We report calculated minimum direct gap, electron affinity and ionisation energy for 6 films that contain silicon. Calculations used vdW-DF-C09 in SIESTA 5.4.2. Structural relaxation was performed with PBE before the property calculations.

| crystal | crystal structure | film | minimum direct gap (eV) | electron affinity (eV) | ionisation energy (eV) |
|---|---|---|---|---|---|
| TiSiC2(11-20) | P3m1 | 6.4 Å | 0.812 | 3.33 | 4.13 |
| Mg3Si3Se2O7(001) | – | 7 Å, Se at the surface | 1.004 | 4.02 | 4.98 |
| MgSiO3(001) | – | 7 Å, O at the surface | 3.212 | 3.54 | 6.75 |
| Mg3Si3S2O7(001) | – | 7 Å, S at the surface | 1.643 | 4.36 | 5.97 |
| Si2GeC(110) | Pmn2_1 | 12.7 Å | 0.218 | 4.47 | 4.68 |
| SiGeO4(001) | P2/c | 7.0 Å | 2.550 | 4.62 | 7.17 |

Crystals with a larger minimum direct gap tend to have a higher ionisation energy. Compared with Si2GeC(110), TiSiC2(11-20) has a larger minimum direct gap (0.812 eV against 0.218 eV), while its ionisation energy is lower (4.13 eV against 4.68 eV). The largest minimum direct gap is found for MgSiO3(001), the smallest minimum direct gap for Si2GeC(110).